Below are defect formation energy, outward shift of the neighbours and maximum shift of a host atom of 7 point defects in crystals that contain gold. None of the values is measured. They were computed in the unnamed code with PBEsol.

```
crystal      crystal structure                                             defect  defect formation energy (eV)  mean outward shift of neighbours (Å)  max. shift of a host atom (Å)
AuPd2                     Immm                Pd-on-Au antisite, cell of 27 atoms                           0.2                                −0.013                           0.02
Ag3Au                   I4/mmm         Ag vacancy (site 2 of 2), cell of 31 atoms                           0.9                                −0.037                           0.05
Sc3AuRu2                P4/mmm                Au-on-Ru antisite, cell of 24 atoms                          −0.4                                 0.058                           0.06
AuPt                    P4/mmm                       Pt vacancy, cell of 31 atoms                           0.7                                −0.039                           0.07
Sr2AlGa3Au4              P-4m2  Ga-on-Au antisite (site 1 of 3), cell of 30 atoms                           0.2                                 0.002                           0.10
CaAl8Au4Si                P4mm         Au vacancy (site 3 of 4), cell of 27 atoms                           2.9                                −0.132                           0.14
Ni4CuAuSn2                R-3m                Ni-on-Sn antisite, cell of 32 atoms                           1.3                                −0.065                           0.29
```

The trend is negative. A higher defect formation energy usually comes with a smaller outward shift of the neighbours. The Ag vacancy in Ag3Au and the Pt vacancy in AuPt form an exception. The Ag vacancy in Ag3Au has a higher defect formation energy (0.9 eV against 0.7 eV). Its outward shift of the neighbours is larger all the same (−0.037 Å against −0.039 Å). The largest outward shift of the neighbours belongs to the Au-on-Ru antisite in Sc3AuRu2, at 0.058 Å. The smallest belongs to the Au vacancy in CaAl8Au4Si, at −0.132 Å. The defects carry no charge. The energies assume atoms are exchanged with the pure elements.